What follows is a table of 13 crystals that contain gallium with their band gap and formation energy. None of the values is measured. All were calculated at the PBEsol level using VASP 6.6.1.

| crystal | structure | band gap (eV) | formation energy (eV/atom) |
|---|---|---|---|
| Ta3NbGa4O16 | C2 | 3.3 | -2.508 |
| Al2GaInP4 | Amm2 | 1.3 | -0.419 |
| Al2GaIn2As3P2 | Pm | 0.7 | -0.319 |
| Ga6As5P | Cm | 0.6 | -0.327 |
| AlGa5As6 | P31m | 0.6 | -0.324 |
| Al2GaIn2As5 | Imm2 | 0.5 | -0.305 |
| Sc4GaN5 | C2/m | 0.3 | -1.672 |
| YAl2GaN4 | Pmm2 | 0.2 | -1.011 |
| Ga3In3Sb2P4 | Cm | 0.2 | -0.177 |
| Li4ZnGa3Ag8 | Pm-3m | 0.0 | -0.231 |
| Ga4In8Sb10PN | P3m1 | 0.0 | 0.005 |
| GaIn4Sb2As3 | Cm | 0.0 | -0.137 |
| GaIn3As4 | Pm-3m | 0.0 | -0.026 |

If we compare the band gap with the formation energy, the one generally rises as the other falls, though not in every case. Al2GaIn2As3P2 does not fit this tendency: its band gap is larger than that of Sc4GaN5 (0.7 eV against 0.3 eV), yet its formation energy is higher (-0.319 eV/atom against -1.672 eV/atom). A second exception concerns AlGa5As6 and YAl2GaN4. AlGa5As6 has the larger band gap, 0.6 eV against 0.2 eV, yet its formation energy is higher than that of YAl2GaN4, -0.324 eV/atom against -1.011 eV/atom.